I ran r2SCAN+D3(BJ)-ATM calculations in the unnamed code on 10 crystals that contain antimony, and the table below collects their volume per atom, band gap, density and formation energy.

```
crystal,volume per atom (Å³),band gap (eV),density (g/cm³),formation energy (eV/atom)
SbI3F8 (P-1),21.89,1.96,4.1,-1.79
ThSb (CsCl type),28.48,0.00,10.3,-0.94
Zn3Al3SbAs2Se3 (Cm),23.59,1.54,4.6,-0.65
Zn3Al3Sb2AsSe3 (Cm),24.72,1.06,4.7,-0.58
AlInSbAs (P3m1),28.54,0.40,4.9,-0.32
Ga3Sb2As (P3m1),26.49,0.00,5.5,-0.24
Bi2Sb2Te3Se3 (Cm),31.14,0.70,6.8,-0.24
In3Sb2As (P3m1),32.57,0.00,5.6,-0.23
AgSbS (Pnma),26.70,0.32,5.4,-0.15
In6Sb2As3P (Cm),24.79,0.00,6.6,-0.08
```

Averaged over the 3 crystals that contain selenium, the band gap is 1.10 eV, against 0.38 eV for the rest. I see a tendency for a larger band gap to go with a lower density. It is not without exceptions. Bi2Sb2Te3Se3 and Ga3Sb2As do not fit the tendency. With 0.70 eV against 0.00 eV, Bi2Sb2Te3Se3 has the larger band gap, while its density of 6.8 g/cm³ is higher than the 5.5 g/cm³ of Ga3Sb2As.

Whether each crystal here can actually be made is beyond what these calculations show. Some exist only on paper.